### The Fermi velocity, volume per atom, bulk modulus and elastic constant C11 of crystals of the NiAs type

Calculations with PBEsol in VASP provide the Fermi velocity, volume per atom, bulk modulus and elastic constant C11 of the 11 crystals of the NiAs type gathered in the table below.

```
crystal  mean Fermi velocity (×10⁵ m/s)  volume per atom (Å³)  bulk modulus (GPa)  C11 (GPa)
CoRh                                3.0                 12.26                 228        428
AgPt                                8.5                 15.62                 198        345
AlRh                                5.1                 13.78                 189        279
NbP                                 3.7                 15.74                 199        262
HfSe                                5.1                 18.61                 141        216
RhBi                                6.3                 20.64                 132        177
RhSn                                7.7                 18.78                 151        177
AuSn                               11.4                 22.54                  90        111
LaTe                                3.8                 33.28                  59         73
InSn                               10.4                 28.32                  47         53
AlI                                 5.6                 31.84                  12         13
```

A tendency can be seen between the two properties, in that a higher elastic constant C11 usually comes with a smaller volume per atom. A departure from this tendency is seen for AgPt and AlRh. Of the two, AgPt has the higher elastic constant C11, 345 GPa compared with 279 GPa, whereas its volume per atom, 15.62 Å³, is larger than the 13.78 Å³ of AlRh. Averaged over the 4 crystals that contain rhodium, the elastic constant C11 comes to 265 GPa, compared with 153 GPa for the remainder.